The values of longitudinal speeds of sound in the table come from LDA calculations in VASP 6.6.1 on 16 crystals that contain nitrogen. The mean atomic mass does not come from the calculations but follows from the formula.

| crystal | longitudinal speed of sound (km/s) | mean atomic mass (u) |
|---|---|---|
| InN (zinc blende) | 5.553 | 64.41 |
| Hf2CN (P4/mmm) | 6.473 | 95.75 |
| Ga2InN3 (P3m1) | 6.583 | 49.38 |
| Hf3TiN4 (Pm-3m) | 6.704 | 79.92 |
| ZnGeN2 (R3m) | 6.875 | 41.51 |
| HfNbN2 (P-6m2) | 7.037 | 74.85 |
| InAlN2 (Pmn2_1) | 7.082 | 42.45 |
| ScInN2 (Pmmn) | 7.414 | 46.95 |
| ScInN2 (P4/mmm) | 7.527 | 46.95 |
| NbN (rock salt) | 7.962 | 53.46 |
| CrWMo2N4 (P-3m1) | 8.210 | 60.47 |
| Nb2Cr2CN (P4mm) | 8.289 | 52.64 |
| YScN2 (Pmmn) | 8.549 | 40.47 |
| V4N3O (Pm-3m) | 8.990 | 32.72 |
| ScTiN2 (P4/mmm) | 10.298 | 30.21 |
| TiAlN2 (P4/mmm) | 10.743 | 25.72 |

TiAlN2 shows the highest longitudinal speed of sound in the table (10.743 km/s), while InN shows the lowest (5.553 km/s). A higher longitudinal speed of sound tends to go with a lower mean atomic mass in this set. CrWMo2N4 and ZnGeN2 run against this tendency: CrWMo2N4 has the higher longitudinal speed of sound of the two (8.210 km/s against 6.875 km/s), yet its mean atomic mass, 60.47 u, is higher than that of ZnGeN2, 41.51 u. A similar exception appears for Nb2Cr2CN and InAlN2: the longitudinal speed of sound of Nb2Cr2CN is higher than that of InAlN2 (8.289 km/s against 7.082 km/s), but the mean atomic mass of Nb2Cr2CN is higher (52.64 u against 42.45 u). Averaged over the 3 crystals that contain titanium, the longitudinal speed of sound comes to 9.248 km/s, against 7.426 km/s for the rest. Hf2CN and Ga2InN3 have nearly the same longitudinal speed of sound (6.473 km/s and 6.583 km/s) but clearly different values of the mean atomic mass (95.75 u and 49.38 u).